# Calculated lattice parameter a, minimum direct gap and density of crystals of space group P-43m

For 6 crystals of space group P-43m, the lattice parameter a, minimum direct gap and density given below were calculated at the MS2 level using GPAW 26.7.0. Mean atomic mass is included as a quantity fixed by the formula, independent of the calculations.

```
crystal   a (Å)  mean atomic mass (u)  minimum direct gap (eV)  density (g/cm³)
SiGe7      5.64                    67                    0.852              5.0
VCu3Te4    5.80                    94                    0.915              6.4
Na3LiI4    6.90                    73                    4.558              2.9
Al3InAs4   5.78                    62                    1.822              4.3
VCu3S4     5.37                    46                    1.592              4.0
VCu3Se4    5.54                    70                    1.384              5.4
```

Minimum direct gap and density broadly run against each other in this set, with a larger minimum direct gap usually matched by a lower density. VCu3Te4 and SiGe7 run against this tendency. The minimum direct gap of VCu3Te4 is larger (0.915 eV against 0.852 eV), yet its density is higher (6.4 g/cm³ against 5.0 g/cm³). Of all entries, the minimum direct gap is largest for Na3LiI4, at 4.558 eV, and smallest for SiGe7, at 0.852 eV. In the series VCu3S4 1.592 eV, VCu3Se4 1.384 eV, VCu3Te4 0.915 eV, where one element moves down its group, the minimum direct gap falls at each step.